The table below lists the electron affinity, ionisation energy and band gap of 9 films with (11-20) faces. I calculated all values with r2SCAN+SOC in the unnamed code. The crystal structures come from an earlier relaxation with PBEsol.

| crystal | crystal structure | film | electron affinity (eV) | ionisation energy (eV) | band gap (eV) |
|---|---|---|---|---|---|
| GaInTe2(11-20) | R-3m | 4.2 Å | 4.7 | 5.3 | 0.6 |
| ZnSiSb2(11-20) | R3m | 4.3 Å | 4.4 | 5.2 | 0.8 |
| InCuO2(11-20) | P3m1 | 3.4 Å | 4.0 | 5.1 | 1.0 |
| ZnSnSbAs(11-20) | R3m | 4.3 Å | 4.3 | 5.1 | 0.8 |
| Ga2SbAs(11-20) | R3m | 10.4 Å | 4.2 | 4.8 | 0.7 |
| GePb2C(11-20) | R3m | 4.0 Å | 4.0 | 4.5 | 0.5 |
| InBP2(11-20) | R3m | 5.4 Å | 4.0 | 4.3 | 0.3 |
| TaPC2(11-20) | R3m | 6.1 Å | 3.8 | 4.1 | 0.2 |
| ZrSiC2(11-20) | P3m1 | 6.6 Å | 3.6 | 3.9 | 0.3 |

On the whole, ionisation energy rises with electron affinity in this table, though not in every case. Compare Ga2SbAs(11-20) with InCuO2(11-20): with electron affinity values of 4.2 eV and 4.0 eV, the electron affinity of Ga2SbAs(11-20) is larger. Its ionisation energy, however, is lower, at 4.8 eV against 5.1 eV. Of all entries, GaInTe2(11-20) has the largest electron affinity, at 4.7 eV, and ZrSiC2(11-20) the smallest, at 3.6 eV. If I take only the 3 crystals that contain carbon, the mean electron affinity is 3.8 eV. Without them it is 4.3 eV.